# Calculated volume per atom and band gap on the k-point mesh of crystals that contain silver

Using VASP with PBE+U, we computed the volume per atom and band gap on the k-point mesh of 16 crystals that contain silver, and the table reports the results. Gaps under 0.1 eV are given as zero. The mean atomic mass needs no calculation, since it follows from the chemical formula alone.

| crystal | volume per atom (Å³) | mean atomic mass (u) | gap on the k-point mesh (eV) |
|---|---|---|---|
| Gd3Ag4Ge (I4/mcm) | 23.82 | 122.0 | 0.00 |
| Ca5EuAg3Si5 (Cm) | 23.72 | 58.3 | 0.00 |
| EuInAg5 (Pnma) | 21.83 | 115.2 | 0.00 |
| Eu2Ag7Rh3 (P2/m) | 20.54 | 114.0 | 0.00 |
| CrAg5F8 (R-3m) | 17.27 | 53.1 | 0.86 |
| FeAgGeO4 (P6_222) | 16.94 | 42.9 | 1.72 |
| GdCu5Ag (R-3m) | 15.55 | 83.3 | 0.00 |
| EuCu9Ag2 (P6_3/mmc) | 14.93 | 78.3 | 0.00 |
| MnFeAg2F7 (Imma) | 14.66 | 41.8 | 1.09 |
| VAgO2F2 (P2_1/m) | 14.03 | 38.1 | 1.35 |
| NaFe2AgF7 (Imma) | 13.94 | 34.1 | 1.40 |
| MnAg2GeO5 (P4/nmm) | 13.46 | 47.0 | 0.00 |
| Li2VAgO4 (Pmn2_1) | 12.46 | 29.6 | 2.39 |
| V3Ag2SnO8 (Cc) | 12.39 | 43.9 | 1.12 |
| VNiAgO4 (Pnma) | 12.19 | 40.2 | 2.07 |
| TaCr3Ag2O8 (P6_3mc) | 12.14 | 48.6 | 1.66 |

Taking only the 4 crystals that contain vanadium, the mean band gap on the k-point mesh comes to 1.73 eV. Over all other entries it is 0.56 eV. Crystals with a higher mean atomic mass tend to have a smaller band gap on the k-point mesh, although the trend is not strict. Compared with MnFeAg2F7, TaCr3Ag2O8 has a higher mean atomic mass (48.6 u versus 41.8 u) but a band gap on the k-point mesh that is larger (1.66 eV versus 1.09 eV), contrary to the general tendency.